# Crystals of space group P2_1/m: minimum direct gap and effective hole mass

For 11 crystals of space group P2_1/m, the minimum direct gap and effective hole mass given here were computed at the PBE+D3(BJ) level using VASP.

| crystal | minimum direct gap (eV) | hole mass (mₑ) |
|---|---|---|
| AgSO3 | 1.478 | 2.3 |
| W2Se3S | 1.144 | 0.8 |
| In2SeS | 1.209 | 0.3 |
| Sb4Se3S3 | 0.936 | 0.5 |
| InBiSe3 | 0.467 | 0.3 |
| Sb2SeSI2 | 1.391 | 1.2 |
| GaIn3Se4 | 0.389 | 0.1 |
| Mo2TeSe2S | 1.190 | 1.1 |
| ScSbTe2Se | 0.718 | 0.4 |
| W2TeSe3 | 0.990 | 1.0 |
| CdSnO2 | 0.972 | 0.9 |

- Of all entries, AgSO3 shows the largest effective hole mass (2.3 mₑ). At the other end stands GaIn3Se4, with 0.1 mₑ.
- The minimum direct gaps and effective hole masses broadly follow each other: where the minimum direct gap is larger, the effective hole mass is mostly larger too.
- The trend does not hold for In2SeS and CdSnO2. Although the minimum direct gap of In2SeS is larger (1.209 eV compared with 0.972 eV), its effective hole mass of 0.3 mₑ is smaller than the 0.9 mₑ of CdSnO2.
- Of the crystals in the table, 3 contain indium. Their mean effective hole mass is 0.2 mₑ, while that of the rest is 1.0 mₑ.